Survey of estimated Vickers hardness, transverse speed of sound and formation energy across crystals that contain silicon

Listed below are the estimated Vickers hardness, transverse speed of sound and formation energy of 8 crystals that contain silicon, as obtained from calculations at the PET-OMAD-S level with UPET.

| crystal | structure | estimated Vickers hardness (GPa) | transverse speed of sound (km/s) | formation energy (eV/atom) |
|---|---|---|---|---|
| Si4SnC5 | Cm | 21.8 | 5.8 | -0.0088 |
| SiGe | P3m1 | 6.9 | 3.4 | 0.0120 |
| Si9Sn | I-4 | 6.7 | 3.9 | 0.0399 |
| SiGe11 | Cm | 6.1 | 2.8 | 0.0046 |
| Si5Ge5Sn2 | Cm | 5.3 | 2.8 | 0.0759 |
| Si5GeSn2 | Cmm2 | 5.1 | 2.9 | 0.0995 |
| Si5Sn3 | P-4m2 | 4.8 | 2.8 | 0.1358 |
| SiSn | Pmma | 3.8 | 2.3 | 0.1369 |

On the whole, a higher formation energy is accompanied by a lower estimated Vickers hardness. SiGe and SiGe11 go against this tendency. SiGe has the higher formation energy of the two (0.0120 eV/atom against 0.0046 eV/atom). Yet its estimated Vickers hardness is higher: 6.9 GPa against 6.1 GPa. The formation energy ranges from -0.0088 eV/atom for Si4SnC5 to 0.1369 eV/atom for SiSn.